Films that contain aluminium compared by mean nearest-neighbour distance and surface energy

The following 7 films that contain aluminium were calculated with rigid-ion Morse, using LAMMPS 22 Jul 2025. For each crystal the table shows the mean nearest-neighbour distance and surface energy.

\begin{tabular}{lrrrr}
\hline
crystal & crystal structure & film & mean nearest-neighbour distance (Å) & surface energy (J/m²) \\
\hline
ScAlO3(100) & C2/m & 12.5 Å & 1.809 & 1.00 \\
Sr3Al2O6(101) & I4/mmm & 7.4 Å & 2.013 & 1.00 \\
Li5AlO4(010) & Pmmn & 6.4 Å & 1.827 & 1.02 \\
Al2SiGeO7(010) & Cm & 3.9 Å & 1.723 & 2.70 \\
Al2Ge2O7(001) & C2/c & 4.6 Å & 1.648 & 2.07 \\
Al4GeO8(001) & C2/m & 15.1 Å & 1.749 & 2.41 \\
ScAl3O6(10-10) & P-3m1 & 10.9 Å & 1.845 & 1.94 \\
\hline
\end{tabular}

The mean nearest-neighbour distance is largest for Sr3Al2O6(101) (2.013 Å) and smallest for Al2Ge2O7(001) (1.648 Å). Crystals with a larger mean nearest-neighbour distance mostly have a lower surface energy, though this is a tendency and not a strict rule. ScAl3O6(10-10) and ScAlO3(100) go against this trend. ScAl3O6(10-10) has the larger mean nearest-neighbour distance of the two (1.845 Å against 1.809 Å), yet its surface energy (1.94 J/m²) is higher than that of ScAlO3(100) (1.00 J/m²).